For 8 mercury-doped crystals, the density of states near the Fermi level, change in volume per atom, distance to the site's neighbours and substitution energy were calculated with VASP 6.6.1 at the PBEsol level. The results are given in the table.

| crystal | crystal structure | defect | DOS within 0.4 eV of the Fermi level (states/eV per atom) | change in volume (%) | mean distance to neighbours (Å) | substitution energy (eV) |
|---|---|---|---|---|---|---|
| GaCuSn2O6 | R3 | Hg-doped, cell of 40 atoms | 0.55 | 1.986 | 2.379 | 3.455 |
| Al5Rh4Ir | P4/m | Hg-doped, cell of 30 atoms | 0.25 | 1.914 | 2.682 | 2.784 |
| Al2CuRh | P4/mmm | Hg-doped, cell of 32 atoms | 0.32 | 1.643 | 2.708 | 1.640 |
| AlMo3 | Pm-3n | Hg-doped, cell of 32 atoms | 0.45 | 1.099 | 2.810 | 2.303 |
| Al10WMo | P312 | Hg-doped, cell of 36 atoms | 0.21 | 1.169 | 2.823 | 1.336 |
| Ti3Al8Mo | Imm2 | Hg-doped, cell of 24 atoms | 0.58 | 1.346 | 2.833 | 0.594 |
| Al7Si | P4/mmm | Hg-doped, cell of 64 atoms | 0.41 | 0.890 | 2.886 | 0.202 |
| Mg2Al5 | I4/mmm | Hg-doped, cell of 35 atoms | 0.38 | 0.045 | 2.971 | −0.059 |

The extremes of the distance to the site's neighbours are given by Hg-doped Mg2Al5 with 2.971 Å at the upper end and by Hg-doped GaCuSn2O6 with 2.379 Å at the lower end. A tendency is observed for the distance to the site's neighbours to be smaller where the substitution energy is higher. Hg-doped AlMo3 goes against this: its substitution energy is higher than that of Hg-doped Al2CuRh (2.303 eV against 1.640 eV), yet its distance to the site's neighbours is larger (2.810 Å against 2.708 Å).